## Band gap and maximum atomic spin moment of crystals that contain oxygen

The table lists the calculated band gap and maximum atomic spin moment of 7 crystals that contain oxygen, obtained with PBE+U in VASP. The crystal structures were relaxed beforehand with PBE. Unlike the other quantities, the mean atomic mass is taken from the formula rather than calculated.

| crystal | structure | mean atomic mass (u) | band gap (eV) | max. spin moment of an atom (μB) |
|---|---|---|---|---|
| MoSnO4 | Cmmm | 46.44 | 0.33 | 1.816 |
| CuO2 | Fd-3m | 31.85 | 0.00 | 0.505 |
| LaGdV2O6 | P4/mmm | 49.40 | 0.00 | 6.899 |
| VIr2RuO8 | Cmm2 | 55.37 | 0.00 | 0.125 |
| TiVO4 | I-4m2 | 27.13 | 0.00 | 1.122 |
| Cr2FeAuO4 | C2/m | 52.60 | 0.00 | 3.349 |
| La2VRuO6 | P4/mmm | 52.58 | 0.00 | 1.537 |

The largest maximum atomic spin moment, 6.899 μB, belongs to LaGdV2O6, the smallest, 0.125 μB, to VIr2RuO8. Here maximum atomic spin moment gives no clear indication of band gap.